Here are change in volume per atom and distance to the site's neighbours for 10 point defects in crystals that contain sulfur. The calculations used PBE+D3 and were carried out in SIESTA.

| crystal | crystal structure | defect | change in volume (%) | mean distance to neighbours (Å) |
|---|---|---|---|---|
| SnSeS | P-3m1 | Bi-doped, cell of 24 atoms | 1.18 | 3.20 |
| ZnHgS2 | P3m1 | 12.5% Sb | 3.78 | 2.69 |
| Ga2SeS | R3m | Sb-doped, cell of 28 atoms | 1.84 | 2.63 |
| Zn2SeS | R3m | 14.3% P | 0.06 | 2.32 |
| Cd4Se3S | Cm | 8.33% As | -0.18 | 2.60 |
| Cd4SeS3 | P-43m | Sb-doped, cell of 32 atoms | 1.99 | 2.77 |
| Zn2CdS3 | I-4m2 | Au-doped, cell of 30 atoms | -1.07 | 2.48 |
| Mg2Hg2SeS3 | P3m1 | 25% Al | -1.53 | 2.42 |
| ZnCd2SeS2 | Imm2 | 25% In | 3.60 | 2.64 |
| Cu2ZnSnS4 | I-4 | 6.25% Cl | 1.49 | 2.58 |

Crystals with a larger distance to the site's neighbours mostly have a larger change in volume per atom as well. Bi-doped SnSeS and ZnCd2SeS2 with 25% In are one exception to this. The distance to the site's neighbours of Bi-doped SnSeS is larger (3.20 Å against 2.64 Å). Its change in volume per atom is smaller (1.18 % against 3.60 %). A further case runs against the tendency. For Au-doped Zn2CdS3, the distance to the site's neighbours is 2.48 Å, and for Zn2SeS with 14.3% P it is 2.32 Å. The change in volume per atom of Au-doped Zn2CdS3 is smaller, at -1.07 % compared to 0.06 % for Zn2SeS with 14.3% P.